# Crystals of three elements compared by densities of states near the Fermi level

Take 12 crystals of three elements. Their densities of states near the Fermi level were worked out with PBE+SOC in GPAW, and that is what the table shows. Before any of this, the structures had been relaxed with a different method, PBEsol. The mean atomic mass isn't a result of the calculations. It follows directly from the formula.

```
crystal                    DOS within 0.2 eV of the Fermi level (states/eV per atom)  mean atomic mass (u)
BaY2Zr (P-6m2)                                                                  1.34                101.59
In2AsP (R-3m)                                                                   0.53                 83.88
Ga2SbP3 (I-4m2)                                                                 0.41                 59.02
BaMoO3 (cubic perovskite)                                                       0.37                 56.26
WSiC2 (R3m)                                                                     0.37                 58.99
CdCuAg (Imma)                                                                   0.35                 94.61
Rb2SbBr6 (Fm-3m)                                                                0.33                 85.79
ZrTiN2 (P-6m2)                                                                  0.28                 41.78
CuAg2Sn (Pmn2_1)                                                                0.26                 99.50
LuCuSn (P6_3mc)                                                                 0.15                119.08
ScTaC2 (R-3m)                                                                   0.14                 62.48
W3Si5Ge (Cm)                                                                    0.11                 84.95
```

If you run down the column, BaY2Zr has the highest density of states near the Fermi level at 1.34 states/eV per atom, and W3Si5Ge has the lowest at 0.11 states/eV per atom. Sorting by density of states near the Fermi level leaves the mean atomic masses scattered, so for this set there is no clear link between them.